We calculate the net spin moments per atom of 13 crystals that contain cobalt. We use WC and run the calculations in FLEUR MaX-R8.1. The table below shows the results. PBEsol provides the relaxed structures. The calculations here start from them. No calculation gives the mean atomic mass. We take it from the formula.

| crystal | structure | net moment per atom (μB) | mean atomic mass (u) |
|---|---|---|---|
| Co4PdPt2Ru | P2/m | 1.0 | 104.2 |
| CoPd3Ge2 | Amm2 | 0.3 | 87.2 |
| NbCo4W | F-43m | 0.0 | 85.4 |
| MnCo5NiPt | Immm | 1.4 | 75.4 |
| CoCu | WC type | 0.8 | 61.2 |
| Fe7CoNi5Pd | P4mm | 1.6 | 60.7 |
| Co5Cu | P-62m | 1.3 | 59.7 |
| Co6Cu | R-3m | 1.4 | 59.6 |
| CoNi | P4/mmm | 1.1 | 58.8 |
| FeCo8Ni | P3m1 | 1.5 | 58.6 |
| Fe3Co3Ni2 | Pmmm | 1.7 | 57.7 |
| ScCo2 | cubic Laves | 0.3 | 54.3 |
| CoSi2 | P6/mmm | 0.0 | 38.4 |

We find no clear link between the net spin moment per atom and the mean atomic mass in these crystals.